Table of calculated density of states near the Fermi level and work function: films that contain zirconium

For 8 films that contain zirconium, the density of states near the Fermi level and work function were calculated with vdW-DF-cx, using SIESTA. The results are given in the table below. The calculations were performed on crystal structures previously relaxed with PBEsol.

| crystal | crystal structure | film | DOS within 0.2 eV of the Fermi level (states/eV per atom) | work function (eV) |
|---|---|---|---|---|
| ZrCo2Si2(100) | I4/mmm | 7.4 Å | 1.0 | 4.3 |
| ZrTa2C3(10-10) | P-3m1 | 11.0 Å | 0.3 | 4.1 |
| ZrNiGe2(100) | Pmn2_1 | 7.8 Å | 0.5 | 3.9 |
| Zr2HfN3(10-10) | P-3m1 | 11.1 Å | 0.4 | 3.4 |
| ZrHfN2(11-20) | P-6m2 | 7.9 Å | 0.5 | 3.3 |
| Zr2NiPt(010) | Amm2 | 6.7 Å | 0.9 | 3.2 |
| ZrTiN2(11-20) | P-6m2 | 4.6 Å | 0.7 | 3.0 |
| Zr2Si(101) | I4/mcm | 10.3 Å | 0.8 | 3.0 |

In this table, the work function and the density of states near the Fermi level show no clear relation to each other. The highest density of states near the Fermi level in the table belongs to ZrCo2Si2(100) (1.0 states/eV per atom), and the lowest belongs to ZrTa2C3(10-10) (0.3 states/eV per atom).